The Fermi velocity, Drude plasma energy and mean nearest-neighbour distance given here for 17 crystals of space group R-3m are results of PBEsol calculations run in VASP 6.6.1. Unlike the other columns, the mean atomic mass is not calculated but taken from the formula.

| crystal | mean Fermi velocity (×10⁵ m/s) | Drude plasma energy (eV) | mean atomic mass (u) | mean nearest-neighbour distance (Å) |
|---|---|---|---|---|
| InPb | 11.924 | 8.4 | 161.0 | 3.389 |
| MgIn | 12.028 | 8.5 | 69.6 | 3.068 |
| GaInTe2 | 9.371 | 6.6 | 109.9 | 2.969 |
| Ag2Sn | 11.202 | 8.0 | 111.5 | 2.871 |
| GaInAs2 | 7.952 | 7.5 | 83.6 | 2.703 |
| Al2SbP | 8.806 | 6.7 | 51.7 | 2.613 |
| CoRu3 | 4.502 | 8.4 | 90.5 | 2.580 |
| Cu3Pt | 8.568 | 7.3 | 96.4 | 2.535 |
| TiNbSi2 | 3.584 | 3.7 | 49.2 | 2.522 |
| NiCu2Pt | 4.320 | 5.9 | 95.2 | 2.504 |
| LaZrN2 | 7.412 | 5.5 | 64.5 | 2.359 |
| YHfN2 | 8.999 | 6.4 | 73.9 | 2.289 |
| ZrTiC2 | 5.479 | 3.4 | 40.8 | 2.223 |
| Al2PN | 8.193 | 5.8 | 24.7 | 2.219 |
| ZrVC2 | 4.067 | 4.5 | 41.5 | 2.163 |
| ScTiN2 | 5.941 | 5.8 | 30.2 | 2.143 |
| PtGeO2 | 4.353 | 4.5 | 74.9 | 2.033 |

Among these crystals, the Drude plasma energy is highest for MgIn (8.5 eV) and lowest for ZrTiC2 (3.4 eV). As a tendency, the mean nearest-neighbour distance increases with the Drude plasma energy. Al2PN and TiNbSi2 are one exception to this tendency: Al2PN has the higher Drude plasma energy (5.8 eV against 3.7 eV), yet its mean nearest-neighbour distance is smaller (2.219 Å against 2.522 Å).